The shear modulus, effective electron mass and mean nearest-neighbour distance of crystals that contain aluminium

We look at the shear modulus, effective electron mass and mean nearest-neighbour distance of 10 crystals that contain aluminium. The numbers are calculated, not measured. The method is PBE+D3(BJ), and the program is the unnamed code. Note the difference in origin: the mean atomic mass is set by the formula, while the other values are calculated.

\begin{tabular}{lrrrrr}
\hline
crystal & structure & mean atomic mass (u) & shear modulus (GPa) & electron mass (mₑ) & mean nearest-neighbour distance (Å) \\
\hline
Al2GaTl3TeSe5 & Cm & 104.94 & 14.60 & 0.1 & 2.5189 \\
Al2GaIn9Te3Se9 & P31m & 93.78 & 13.55 & 0.1 & 2.6553 \\
AlGaTe2 & P3m1 & 87.98 & 16.96 & 0.3 & 2.5765 \\
AlGaIn2TeSe3 & Cm & 86.36 & 16.55 & 0.1 & 2.5897 \\
AlGa2In3Se6 & Cm & 82.06 & 18.72 & 0.2 & 2.5679 \\
AlGa3Te2Se2 & P3m1 & 81.16 & 17.70 & 0.1 & 2.5171 \\
Al3GaTe2Se2 & P3m1 & 70.48 & 17.36 & 0.5 & 2.5281 \\
Al3Ga5Se8 & P3m1 & 66.33 & 18.96 & 0.5 & 2.4631 \\
Li3AlGa2S6 & C2 & 31.63 & 20.67 & 0.2 & 2.3263 \\
Li3Al2GaS6 & C2 & 28.07 & 20.77 & 0.3 & 2.3167 \\
\hline
\end{tabular}

- The shear modulus is highest for Li3Al2GaS6 (20.77 GPa). It is lowest for Al2GaIn9Te3Se9 (13.55 GPa).
- Crystals with a higher shear modulus mostly have a lower mean atomic mass. This is a tendency, not a strict rule.
- Compare AlGa2In3Se6 with Al3GaTe2Se2. The shear modulus of AlGa2In3Se6 is higher, 18.72 GPa against 17.36 GPa. But the mean atomic mass of AlGa2In3Se6 is higher, 82.06 u against 70.48 u.
- The 6 crystals that contain tellurium have a mean shear modulus of 16.12 GPa. The others have a mean of 19.78 GPa.